The outward shift of the neighbours and maximum shift of a host atom of 12 point defects in crystals that contain silicon were calculated with PET-MAD-S 1.6 in UPET 0.3.1, and the results are collected in the following table.

| crystal | crystal structure | defect | mean outward shift of neighbours (Å) | max. shift of a host atom (Å) |
|---|---|---|---|---|
| Si5Ge | Pm | Ge vacancy (site 2 of 2), cell of 23 atoms | -0.113 | 0.210 |
| SiGe2 | C2/m | Ge vacancy (site 2 of 4), cell of 23 atoms | -0.284 | 0.370 |
| TiSiC2 | P6_3mc | C vacancy (next to 3 Si and 1 Ti), cell of 31 atoms | 0.044 | 0.163 |
| SiGeC | Imm2 | C vacancy (next to 2 Ge and 2 Si), cell of 29 atoms | -0.128 | 0.242 |
| Si3Ge3N8 | Cc | Si-on-Ge antisite (site 1 of 3), cell of 28 atoms | -0.077 | 0.092 |
| Si3C | P3m1 | Si vacancy (site 1 of 9), cell of 35 atoms | -0.429 | 0.456 |
| HfPtSi2 | Pmn2_1 | Si-on-Pt antisite, cell of 32 atoms | 0.032 | 0.154 |
| PdPt3Si2 | Amm2 | Pd-on-Pt antisite (site 1 of 4), cell of 36 atoms | -0.013 | 0.048 |
| VWSi2Ge2 | Amm2 | Si-on-W antisite, cell of 36 atoms | 0.047 | 0.067 |
| NiPdSi2 | Pmc2_1 | Pd-on-Ni antisite, cell of 32 atoms | 0.062 | 0.105 |
| ThSi | P6_3/mmc | Si vacancy, cell of 31 atoms | 0.012 | 0.128 |
| Si6Ge5Sn | P3m1 | Ge-on-Si antisite (site 2 of 6), cell of 36 atoms | 0.040 | 0.044 |

Maximum shift of a host atom and outward shift of the neighbours are negatively correlated in this set: crystals whose maximum shift of a host atom is larger mostly have a smaller outward shift of the neighbours. This does not apply to every pair. The C vacancy in TiSiC2 has a larger maximum shift of a host atom than the Si-on-Ge antisite in Si3Ge3N8 (0.163 Å and 0.092 Å) and nevertheless a larger outward shift of the neighbours (0.044 Å and -0.077 Å). For the crystals that contain carbon, 3 in number, the maximum shift of a host atom averages 0.287 Å. The others average 0.135 Å.